**Calculated density and Fermi velocity of crystals of two elements**

For 15 crystals of two elements I computed the density and Fermi velocity with rev-vdW-DF2 in Quantum ESPRESSO. The table gives the results. The mean atomic mass is taken from the formula and is not an output of the calculations.

\begin{tabular}{lrrr}
\hline
crystal & density (g/cm³) & mean atomic mass (u) & mean Fermi velocity (×10⁵ m/s) \\
\hline
HS (wurtzite) & 2.09 & 17 & 6.2 \\
GaTe (zinc blende) & 4.61 & 99 & 4.1 \\
HBr (rock salt) & 4.70 & 40 & 3.8 \\
LaC2 (I4/mmm) & 5.36 & 54 & 7.5 \\
VSe2 (CdI2 type) & 5.92 & 70 & 3.0 \\
NiSe (P4/nmm) & 6.65 & 69 & 3.0 \\
CuTe (Pmmn) & 7.04 & 96 & 7.1 \\
TaS2 (CdI2 type) & 7.09 & 82 & 5.2 \\
NbTe2 (CdI2 type) & 7.22 & 116 & 4.3 \\
HgI (rock salt) & 8.08 & 164 & 6.5 \\
InCd3 (Cu3Au type) & 8.22 & 113 & 13.8 \\
HgI (CsCl type) & 8.90 & 164 & 8.5 \\
TaGe (R-3m) & 10.89 & 127 & 5.0 \\
WGe2 (I4/mmm) & 12.00 & 110 & 4.7 \\
WN (WC type) & 16.02 & 99 & 7.0 \\
\hline
\end{tabular}

Most crystals with a higher mean atomic mass also have a higher density. An exception to this tendency: HgI (rock salt) has a mean atomic mass of 164 u, above the 99 u of WN, but its density (8.08 g/cm³) is lower than that of WN (16.02 g/cm³). I find HgI (rock salt) less dense than WN, although its atoms are heavier. The explanation is the volume per atom, which is 33.63 Å³ for HgI (rock salt) and 10.26 Å³ for WN. At the top of the range in density is WN with 16.02 g/cm³, at the bottom HS with 2.09 g/cm³.